The following table gives calculated formation energy and volume per atom for 13 crystals of space group Pmn2_1. The calculations used MACE-MPA-0+D3(BJ) and were carried out in MACE.

\begin{tabular}{lrr}
\hline
crystal & formation energy (eV/atom) & volume per atom (Å³) \\
\hline
AlBN2 & -1.13 & 8.010 \\
SiPbO4 & -1.79 & 10.925 \\
GaAlN2 & -1.09 & 10.938 \\
GeSnO4 & -1.87 & 10.951 \\
MgZnO2 & -2.21 & 11.976 \\
InAlN2 & -0.75 & 12.714 \\
TaNbO5 & -2.85 & 14.258 \\
GaAlP2 & -0.49 & 20.332 \\
GaAlAs2 & -0.37 & 22.814 \\
GaInP2 & -0.27 & 22.981 \\
AlGaSe3 & -0.58 & 25.848 \\
Bi2S2ICl & -0.74 & 28.508 \\
GaAlSb2 & -0.10 & 28.801 \\
\hline
\end{tabular}

The volume per atom spans a range from 8.010 Å³ for AlBN2 up to 28.801 Å³ for GaAlSb2. Sorting by volume per atom and by formation energy gives broadly similar orders, since crystals with a larger volume per atom tend to have a higher formation energy. When TaNbO5 and AlBN2 are compared, the tendency is reversed: TaNbO5 has the larger volume per atom, 14.258 Å³ against 8.010 Å³, yet its formation energy is lower, −2.85 eV/atom against −1.13 eV/atom. Splitting the table by whether the crystals contain nitrogen gives a mean volume per atom of 10.554 Å³ for those 3 crystals and 19.739 Å³ for the rest.